Calculations with PBE, carried out in VASP, provide the density and volume per atom of the 7 crystals of space group P6_3/mmc that contain chlorine listed below. The mean atomic mass listed in the table is obtained from the formula and not from the calculations. As is usual for PBE, the volumes are slightly larger than measured. The densities are correspondingly slightly too low.

| crystal | density (g/cm³) | volume per atom (Å³) | mean atomic mass (u) |
|---|---|---|---|
| W3Cl | 15.2 | 16.08 | 146.7 |
| Ti2Cl | 4.3 | 16.70 | 43.7 |
| VAgCl3 | 3.9 | 22.78 | 53.0 |
| NbAgCl3 | 4.4 | 23.11 | 61.4 |
| NiCl | 2.8 | 28.04 | 47.1 |
| SnBrCl3 | 3.3 | 30.51 | 61.0 |
| RbCl3 | 2.6 | 30.85 | 48.0 |

Of the crystals in the table, RbCl3 has the largest volume per atom, at 30.85 Å³, and W3Cl has the smallest, at 16.08 Å³. The density tends to decrease as the volume per atom increases. Crystals whose volume per atom is larger mostly show a lower density. This does not hold for NbAgCl3 and Ti2Cl. The volume per atom is 23.11 Å³ for NbAgCl3 and 16.70 Å³ for Ti2Cl, whereas the density is 4.4 g/cm³ for NbAgCl3 and 4.3 g/cm³ for Ti2Cl, so that the density of NbAgCl3 is higher.